# Table of density of states near the Fermi level and volume per atom for crystals that contain carbon

For 20 crystals that contain carbon, the table gives the density of states near the Fermi level and volume per atom as calculated with r2SCAN in VASP. We obtain the mean atomic mass from the formula alone, not from the calculations.

```
crystal	DOS within 0.2 eV of the Fermi level (states/eV per atom)	volume per atom (Å³)	mean atomic mass (u)
V3W2C5 (I-4m2)	0.6	11.98	58
Ti5NbC3 (P31m)	0.8	13.36	41
Mo3C2 (P6_3/mmc)	0.6	12.19	62
Nb2GaC (P6_3/mmc)	0.4	14.43	67
HfWC2 (P-6m2)	0.3	13.17	97
TaVCN (Pmm2)	0.6	10.07	64
Ti3GeSnC3 (P4/mmm)	0.2	12.80	46
Ta2NbCN2 (P-6m2)	0.4	11.12	82
TiVCN (P4/mmm)	0.5	9.26	31
Ta2AlC (P6_3/mmc)	0.3	14.29	100
Pd3C (R-3c)	0.4	13.21	83
Ba3Zr3In2C2 (P-4m2)	0.5	25.99	94
Ti4AlGaC2 (P-6m2)	0.3	13.76	39
CoC (Pnma)	0.7	8.31	35
Pb4CI4 (I4/mmm)	0.3	32.02	150
Ti4CN3 (Cmmm)	0.4	9.68	31
ZnBC (P-6m2)	0.2	10.66	29
Cr4BC (I422)	0.8	8.99	38
Ti4Nb2CN (P-3m1)	0.9	14.15	50
YC2 (P6/mmm)	0.4	10.94	38
```

The volume per atom ranges from 8.31 Å³ for CoC to 32.02 Å³ for Pb4CI4. Crystals with a larger volume per atom mostly have a higher mean atomic mass as well.

The tendency fails for Ti4AlGaC2 against Ta2NbCN2: the volume per atom of Ti4AlGaC2 is larger (13.76 Å³ versus 11.12 Å³), and still its mean atomic mass is lower (39 u versus 82 u). The volume per atom hardly separates Ti5NbC3 (13.36 Å³) from HfWC2 (13.17 Å³), but the mean atomic mass does, with 41 u against 97 u.